Crystals that contain nitrogen: density and Young's modulus

Below are the density and Young's modulus of 8 crystals that contain nitrogen, as calculated using vdW-DF-C09 in SIESTA.

```
crystal           density (g/cm³)  Young's modulus (GPa)
In2PN (P-4m2)                 5.5                  87.07
AlN (P-6m2)                   3.0                  95.24
Ca4ZnCdN4 (Cmmm)              4.0                 125.01
B2PN (P-6m2)                  2.3                 139.26
Ni2CN (P4/mmm)                7.2                 211.99
BN (P6_3/mmc)                 2.4                 260.46
Ti3NbN4 (Pm-3m)               6.2                 494.70
BN (wurtzite)                 3.4                 860.91
```

At the top of the range for density is Ni2CN, with 7.2 g/cm³. At the bottom is B2PN, with 2.3 g/cm³. No clear trend links Young's modulus with density across these crystals. For the 3 entries that contain boron, the mean density is 2.7 g/cm³. The remaining entries have a mean of 5.2 g/cm³.